For 11 crystals of three elements, the table gives mean nearest-neighbour distance and formation energy. The values come from PBEsol calculations run in VASP.

```
crystal          structure  mean nearest-neighbour distance (Å)  formation energy (eV/atom)
NbAg3Se4              Imm2                               2.5089                      -0.227
TaCo2Cu               P3m1                               2.4900                       0.262
In4PN3                Pmm2                               2.2144                       0.022
In4AsN3              Pm-3m                               2.4863                       0.480
GdTiO3    cubic perovskite                               2.0915                      -3.210
InB2P3                Imm2                               2.0662                      -0.115
ScAlGa                Imma                               2.7740                      -0.551
Fe2NiPd               Pmm2                               2.5239                       0.031
Ti4VN5                R-3m                               2.0845                      -1.804
Ga2WB2                Imm2                               2.0349                       0.221
V2Ni2N              P4/mmm                               2.0314                      -0.470
```

Mean nearest-neighbour distance does not follow formation energy in any clear way here. Formation energy ranges from -3.210 eV/atom for GdTiO3 up to 0.480 eV/atom for In4AsN3.